For 7 crystals of space group Cm I give here the transverse speed of sound and volume per atom. The values come from my own calculations with PBEsol, run in VASP 6.6.1.

| crystal | transverse speed of sound (km/s) | volume per atom (Å³) |
|---|---|---|
| Cd4Te3Se | 1.54 | 32.674 |
| Ga4Te2Se3S | 1.87 | 27.368 |
| RbPTeH2O3 | 1.91 | 17.349 |
| Mg2Zn3CdO6 | 2.68 | 12.537 |
| Ga4InAs2P3 | 3.02 | 22.073 |
| Nb2As3P | 3.75 | 17.126 |
| Al2PN | 4.83 | 14.735 |

Of the crystals listed, Cd4Te3Se has the largest volume per atom, 32.674 Å³, and Mg2Zn3CdO6 the smallest, 12.537 Å³. Where one crystal has a higher transverse speed of sound than another, its volume per atom is usually smaller. The volume per atom of Nb2As3P is larger than that of Mg2Zn3CdO6 (17.126 Å³ against 12.537 Å³), even though Nb2As3P has the higher transverse speed of sound (3.75 km/s against 2.68 km/s).